**Crystals of space group R3: minimum direct gaps**

The table holds minimum direct gaps for 8 crystals of space group R3. The values come from PBE0@PBE calculations run in GPAW. Relaxation of the structures was done first, with PBE. Mean atomic mass comes from the formula alone, not from the calculations.

```
crystal	minimum direct gap (eV)	mean atomic mass (u)
Ge3Sn3N8	2.1	49
Li2NbBiO6	3.6	41
Zn2GeSnO6	4.2	42
Zr3Si3N8	4.5	34
Li2NbAsO6	5.4	28
Li2NbSbO6	5.4	32
Mg2SiSnO6	5.9	29
Li2NbPO6	6.0	23
```

The largest minimum direct gap in the table belongs to Li2NbPO6 (6.0 eV), the smallest to Ge3Sn3N8 (2.1 eV). Where the mean atomic mass is higher, the minimum direct gap is mostly smaller. Zn2GeSnO6 and Li2NbBiO6 do not fit. The mean atomic mass is higher for Zn2GeSnO6 (42 u against 41 u), while the minimum direct gap of Zn2GeSnO6 is larger (4.2 eV against 3.6 eV). Whether each of these crystals can be made is not shown by such calculations. Some of them exist only on paper.